The table lists the formation energy and shear modulus of 18 crystals of space group Pm-3m that contain nitrogen. All values were calculated with PBEsol in VASP 6.6.1.

\begin{tabular}{lrr}
\hline
crystal & formation energy (eV/atom) & shear modulus (GPa) \\
\hline
Nb3InN4 & -0.637 & 40.51 \\
LuSc3N & -0.626 & 27.63 \\
Lu3TiN4 & -1.851 & 166.04 \\
Sr3PN & -0.853 & 42.60 \\
Al4PN3 & -0.600 & 157.77 \\
Mn3GaN & -0.434 & 150.59 \\
Sc3TiN4 & -2.045 & 180.88 \\
GaCu3N & 0.249 & 33.16 \\
GaCo3N & -0.266 & 107.52 \\
Sc3ZrN4 & -2.113 & 177.09 \\
Y3TiN4 & -1.731 & 142.57 \\
InNi3N & -0.193 & 73.69 \\
Sc3HfN4 & -2.140 & 184.20 \\
In4C3N & 1.132 & 67.22 \\
Hf3SiN4 & -1.376 & 121.43 \\
Cr4CN3 & -0.355 & 133.95 \\
ZrV3N4 & -1.253 & 172.82 \\
Sc3AlN4 & -1.799 & 169.07 \\
\hline
\end{tabular}

Of all crystals in the table, Sc3HfN4 has the highest shear modulus, at 184.20 GPa. The lowest shear modulus belongs to LuSc3N, at 27.63 GPa. The table shows an inverse link. A higher shear modulus mostly comes with a lower formation energy. The tendency fails for InNi3N and LuSc3N. Of the two, InNi3N has the higher shear modulus, with 73.69 GPa against 27.63 GPa. But the formation energy of InNi3N is higher: -0.193 eV/atom against -0.626 eV/atom.